## Mean nearest-neighbour distance and surface energy of films that contain antimony

The table lists mean nearest-neighbour distance and surface energy for 15 films that contain antimony, calculated with SevenNet-l3i5 in SevenNet.

```
crystal            crystal structure    film  mean nearest-neighbour distance (Å)  surface energy (J/m²)
ScNiSb(110)             half-Heusler   6.4 Å                                2.604                  1.251
CoRuSi2Sb2(11-20)                R3m   8.3 Å                                2.393                  0.932
FeSb2(010)                      Pnnm   9.6 Å                                2.549                  0.727
Ga3SbAs2(010)                   Imm2   6.3 Å                                2.514                  0.586
Ga3SbAsP(11-20)                 P3m1   6.1 Å                                2.441                  0.521
In6SbAs3P2(10-10)               P31m  12.9 Å                                2.623                  0.462
GaAlSb2(11-20)                  P3m1   8.8 Å                                2.650                  0.423
Ga2SbAs(11-20)                  P3m1   6.3 Å                                2.497                  0.411
CaZn2Sb2(10-11)                P-3m1   3.5 Å                                2.797                  0.367
In2SbAs(100)                   P-4m2  20.4 Å                                2.757                  0.333
Ga4InSb5(11-20)                  R3m   8.9 Å                                2.676                  0.332
In5BiSb4(11-20)                  R3m   7.0 Å                                2.870                  0.294
InSb(110)                zinc blende  13.8 Å                                2.861                  0.280
In3Sb2As(11-20)                 P3m1   4.5 Å                                2.757                  0.275
SnSb(001)                  rock salt  12.2 Å                                2.978                  0.163
```

The highest surface energy belongs to ScNiSb(110) (1.251 J/m²), the lowest surface energy to SnSb(001) (0.163 J/m²). A larger mean nearest-neighbour distance generally goes with a lower surface energy here, though not in every case. Compare ScNiSb(110) and Ga3SbAsP(11-20). ScNiSb(110) has a larger mean nearest-neighbour distance (2.604 Å vs 2.441 Å), but its surface energy is higher: 1.251 J/m² vs 0.521 J/m².